Here we look at 7 crystals of three elements. Their density and mean nearest-neighbour distance were calculated with CHGNet 0.3.0+D3(BJ), using the chgnet package, and are collected in the table. The mean atomic mass is taken from the formula, not computed in the calculations.

| crystal | density (g/cm³) | mean nearest-neighbour distance (Å) | mean atomic mass (u) |
|---|---|---|---|
| AlGa2N3 (P3m1) | 5.200 | 1.9195 | 34.74 |
| Ca2SnO4 (Pbam) | 4.742 | 2.1641 | 37.55 |
| ScInO3 (C2/m) | 5.405 | 2.0585 | 41.55 |
| Zr3HfO8 (Amm2) | 7.079 | 2.0838 | 48.35 |
| LaClO (P4/nmm) | 5.495 | 2.6302 | 63.45 |
| GdOF (R-3m) | 7.643 | 2.3606 | 64.08 |
| ZrHfS4 (C2/m) | 4.934 | 2.5395 | 66.33 |

On the whole, a higher mean atomic mass goes with a larger mean nearest-neighbour distance in this table. A case that runs against it is ScInO3, whose mean atomic mass of 41.55 u exceeds the 37.55 u of Ca2SnO4, while its mean nearest-neighbour distance of 2.0585 Å is smaller than the value for Ca2SnO4, 2.1641 Å. In this set, no crystal has a mean nearest-neighbour distance above that of LaClO (2.6302 Å), and none has one below that of AlGa2N3 (1.9195 Å).